**Table of density, minimum direct gap and mean nearest-neighbour distance for crystals of space group P4/nmm**

VASP 6.6.1 was used with r2SCAN to calculate the density, minimum direct gap and mean nearest-neighbour distance of 14 crystals of space group P4/nmm. The table gives the results. The mean atomic mass comes from the formula alone. No calculation is needed for it.

```
crystal,density (g/cm³),minimum direct gap (eV),mean nearest-neighbour distance (Å),mean atomic mass (u)
MgTlBi,7.772,1.0,3.1185,145.9
RbMnBi,5.714,0.8,3.1661,116.5
HfPbN2,10.694,1.0,2.1189,103.4
KCaBi,3.897,1.6,3.3440,96.1
ZrPbN2,8.239,1.0,2.1363,81.6
BaZnAsF,5.753,0.6,2.6066,74.2
CaMgBiF,5.430,1.2,2.6680,73.1
BaSrF4,4.643,7.4,2.5788,50.2
KLaGeO4,5.468,2.5,2.1107,44.9
GeClF,4.086,3.2,2.4976,42.4
Na2InH4IO4,3.441,3.7,1.4439,29.6
NaMgP,2.049,2.3,2.6899,26.1
CaHF,2.477,3.1,2.3545,20.0
MgHF,2.605,2.0,2.0902,14.8
```

The density ranges from 2.049 g/cm³ for NaMgP to 10.694 g/cm³ for HfPbN2. Where the mean atomic mass is higher, the density is mostly higher too. KCaBi is an exception. Its mean atomic mass is higher than that of KLaGeO4, 96.1 u against 44.9 u. Yet its density is lower, 3.897 g/cm³ against 5.468 g/cm³. Density is mean atomic mass divided by volume per atom. KCaBi has the higher mean atomic mass. Its volume per atom is also larger, 40.9 Å³ against 13.6 Å³ for KLaGeO4. The volume difference is large enough to make KCaBi the less dense crystal. Another counterexample is RbMnBi compared with ZrPbN2. RbMnBi has the higher mean atomic mass (116.5 u vs. 81.6 u). Its density is lower (5.714 g/cm³ vs. 8.239 g/cm³). RbMnBi is less dense than ZrPbN2 despite its heavier atoms. The explanation lies in the room they take. Each atom of RbMnBi occupies 33.8 Å³. Each atom of ZrPbN2 occupies 16.4 Å³. Since density is mass per atom over volume per atom, this settles it.